This table contains calculated values of distance to the site's neighbours and maximum atomic spin moment for 11 point defects in crystals that contain aluminium. The calculations used PBEsol and were carried out in VASP 6.6.1.

| crystal | crystal structure | defect | mean distance to neighbours (Å) | max. spin moment of an atom (μB) |
|---|---|---|---|---|
| AlNi | P3m1 | 16.7% Fe | 2.60 | 2.3 |
| AlP | zinc blende | V-doped, cell of 54 atoms | 2.35 | 1.7 |
| AlCo2Rh | Pmmm | 25% Ag | 2.61 | 1.1 |
| YAlO3 | R32 | 25% Ti | 2.08 | 0.8 |
| ZnAl4Ni | I422 | Mn-doped, cell of 24 atoms | 2.53 | 0.7 |
| ScAlN2 | P3m1 | C-doped, cell of 36 atoms | 2.08 | 0.3 |
| TaNbAl2O8 | Cm | 6.25% P | 2.35 | 0.3 |
| K2Al2Sb2O7 | P-3m1 | Sn-doped, cell of 26 atoms | 1.97 | 0.3 |
| AlN | wurtzite | Ge-doped, cell of 36 atoms | 2.00 | 0.2 |
| AlGaO3 | C2/m | Zn-doped, cell of 30 atoms | 2.07 | 0.1 |
| Al2GaInO6 | R3 | Zn-doped, cell of 40 atoms | 2.08 | 0.1 |

Crystals with a larger distance to the site's neighbours mostly have a larger maximum atomic spin moment as well. Compare Zn-doped Al2GaInO6 (distance to the site's neighbours 2.08 Å, maximum atomic spin moment 0.1 μB) with Sn-doped K2Al2Sb2O7 (distance to the site's neighbours 1.97 Å, maximum atomic spin moment 0.3 μB). Here the crystal with the larger distance to the site's neighbours has the smaller maximum atomic spin moment. The comparison of TaNbAl2O8 with 6.25% P with YAlO3 with 25% Ti gives a further deviation. Although the distance to the site's neighbours of TaNbAl2O8 with 6.25% P is larger (2.35 Å against 2.08 Å), the maximum atomic spin moment of TaNbAl2O8 with 6.25% P is smaller (0.3 μB against 0.8 μB). Averaged over the 5 crystals that contain oxygen, the maximum atomic spin moment is 0.3 μB. Averaged over the rest, it is 1.1 μB.